Calculations with PBE in Quantum ESPRESSO 7.5 supply the mean nearest-neighbour distance, surface energy and density of states near the Fermi level of 11 films that contain platinum, which the following table sets side by side.

```
crystal,crystal structure,film,mean nearest-neighbour distance (Å),surface energy (J/m²),DOS within 0.2 eV of the Fermi level (states/eV per atom)
VNiPt(010),Imm2,9.1 Å,2.53,2.754,1.32
Pt3Ir(110),P4/mmm,4.0 Å,2.65,2.016,1.41
Fe2NiPt(110),Pmmm,8.6 Å,2.51,1.881,0.89
CuPt(10-10),R-3m,6.3 Å,2.59,1.796,0.85
NiPt3(111),Cu3Au type,4.5 Å,2.66,1.631,1.85
PtSi(010),Pnma,5.5 Å,2.40,1.397,0.40
PdPtSiGe(100),Pmn2_1,7.2 Å,2.43,1.214,0.45
SrPtSi(001),P2_13,13.1 Å,2.60,1.127,0.45
PtGe(001),Pnma,9.3 Å,2.51,1.077,0.46
GaPt(001),P2_13,9.9 Å,2.57,0.986,0.32
PtPb(10-10),NiAs type,11.4 Å,2.80,0.561,0.52
```

Crystals with a higher density of states near the Fermi level mostly have a higher surface energy as well. With a density of states near the Fermi level of 0.52 states/eV per atom, PtPb(10-10) outranks PtSi(010) at 0.40 states/eV per atom. Its surface energy, however, comes out lower: 0.561 J/m² for PtPb(10-10) against 1.397 J/m² for PtSi(010).